# Calculated lattice parameter a and minimum optical phonon frequency for crystals of the Cu3Au type

For 15 crystals of the Cu3Au type, the lattice parameter a and minimum optical phonon frequency were calculated with HSE06 using the unnamed plane-wave code, and the results are collected in the table below.

```
crystal  a (Å)  min. optical phonon at Γ (cm⁻¹)
TiAl3    3.957                              269
NbRh3    3.845                              149
TiIr3    3.835                              133
CoNi3    3.537                              198
TiNi3    3.566                              186
Fe3Pt    3.780                              135
CoAg3    4.054                              109
VAu3     4.120                               74
FeNi3    3.558                              213
AgPt3    3.959                              124
CoCu3    3.655                              168
PtRu3    3.793                              139
Al3Pt    3.908                               99
Ni3Ge    3.529                              158
Fe3As    3.740                              185
```

Crystals with a higher minimum optical phonon frequency tend to have a smaller lattice parameter a, although the trend is not perfect. The trend does not hold everywhere. Compare TiAl3 and Ni3Ge, with a minimum optical phonon frequency of 269 cm⁻¹ and 158 cm⁻¹ respectively. Although TiAl3 has the higher minimum optical phonon frequency, its lattice parameter a of 3.957 Å is larger than the 3.529 Å found for Ni3Ge. Of the crystals in the table, 4 contain nickel. Their mean lattice parameter a is 3.547 Å, whereas that of the rest is 3.877 Å.